Table of defect formation energy and maximum shift of a host atom for point defects in crystals that contain germanium

This table records the defect formation energy and maximum shift of a host atom calculated for 12 point defects in crystals that contain germanium. UPET 0.3.1 was used with PET-OMat-S throughout.

\begin{tabular}{lrrrr}
\hline
crystal & crystal structure & defect & defect formation energy (eV) & max. shift of a host atom (Å) \\
\hline
Si4Ge3Sn2C3 & Pmm2 & C interstitial, cell of 25 atoms & 2.11 & 1.35 \\
Si5Ge3 & Amm2 & Si vacancy (site 1 of 4), cell of 31 atoms & 3.00 & 0.42 \\
Si5GeN8 & R-3m & Si vacancy (6-fold site), cell of 27 atoms & 8.55 & 0.27 \\
GeSiC2 & P-4m2 & Ge-on-C antisite (next to 2 Ge and 2 Si), cell of 32 atoms & 3.57 & 0.26 \\
Pt4Si3Ge3 & P-6m2 & Pt interstitial, cell of 31 atoms & 1.55 & 0.23 \\
Si3GeSn2C4 & R3m & C vacancy (site 2 of 4), cell of 29 atoms & 1.00 & 0.16 \\
ScZrGa2Ge2 & Amm2 & Ga vacancy (site 1 of 2), cell of 35 atoms & 0.83 & 0.16 \\
TiNbGe4 & Amm2 & Nb vacancy, cell of 29 atoms & 1.09 & 0.14 \\
Ni4SiGe & Pmn2\_1 & Ni vacancy (site 2 of 4), cell of 23 atoms & 1.04 & 0.12 \\
Ge2SiN4 & Pm & Si-on-Ge antisite (site 2 of 4), cell of 28 atoms & -2.60 & 0.09 \\
Si7Ge5 & P3m1 & Ge-on-Si antisite (site 2 of 7), cell of 36 atoms & 0.04 & 0.05 \\
Si6Ge & R3m & Si-on-Ge antisite (site 2 of 2), cell of 42 atoms & -0.02 & 0.04 \\
\hline
\end{tabular}

The defect formation energy tended to follow the maximum shift of a host atom. Crystals whose maximum shift of a host atom was larger generally showed a higher defect formation energy. One counterexample was the C interstitial in Si4Ge3Sn2C3, whose maximum shift of a host atom of 1.35 Å was larger than that of the Si vacancy in Si5GeN8, at 0.27 Å. Its defect formation energy, 2.11 eV, was nevertheless lower than the 8.55 eV found for the Si vacancy in Si5GeN8. The values for the Ga vacancy in ScZrGa2Ge2 and the Ni vacancy in Ni4SiGe did not follow the tendency either. The maximum shift of a host atom was 0.16 Å for the Ga vacancy in ScZrGa2Ge2 and 0.12 Å for the Ni vacancy in Ni4SiGe, so it was larger for the Ga vacancy in ScZrGa2Ge2, and yet the defect formation energy of the Ga vacancy in ScZrGa2Ge2, at 0.83 eV, was lower than the 1.04 eV of the Ni vacancy in Ni4SiGe. Splitting the table into the 3 crystals that contain carbon and the rest gave mean maximum shifts of a host atom of 0.59 Å and 0.17 Å. No crystal in the table had a maximum shift of a host atom above that of the C interstitial in Si4Ge3Sn2C3, which was 1.35 Å, or below that of the Si-on-Ge antisite in Si6Ge, which was 0.04 Å.

Energies of the defects, all neutral, were given for atoms exchanged with the pure elements.